**Computed formation energy and lattice parameter a for a set of crystals of space group P-62m that contain silicon**

The following table contains calculated formation energy and lattice parameter a for 19 crystals of space group P-62m that contain silicon. All calculations used PET-OMat-S and were run in UPET.

| crystal | formation energy (eV/atom) | a (Å) |
|---|---|---|
| YAgSi | −0.613 | 7.0507 |
| ZrWSi | −0.556 | 7.0433 |
| LiYSi | −0.617 | 7.0286 |
| Ga6Si2B | 0.335 | 6.9518 |
| YZnSi | −0.563 | 6.9374 |
| Ti6Si2Ge | −0.639 | 6.9252 |
| TiTaSi | −0.631 | 6.8314 |
| TiReSi | −0.722 | 6.8037 |
| Ti3V3Si2Ge | −0.547 | 6.7540 |
| HfRuSi | −0.928 | 6.6606 |
| NbMnSi | −0.592 | 6.4550 |
| Ti3Ir3Si2Ge | −0.856 | 6.3555 |
| PdIrSi | −0.562 | 6.3420 |
| Nb3Co3SiGe2 | −0.473 | 6.2759 |
| MnPdSi | −0.381 | 6.2102 |
| NiPdSi | −0.621 | 6.1122 |
| Ni6Si2B | −0.477 | 6.0883 |
| Ti3Co3Si2Ge | −0.712 | 6.0725 |
| VCoSi | −0.543 | 5.9720 |

We find no consistent trend linking the formation energy to the lattice parameter a among the entries listed. The values of lattice parameter a span the interval between 5.9720 Å, for VCoSi, and 7.0507 Å, for YAgSi. Averaged over the 3 crystals that contain cobalt, the lattice parameter a is 6.1068 Å. For the other crystals the average is 6.6594 Å.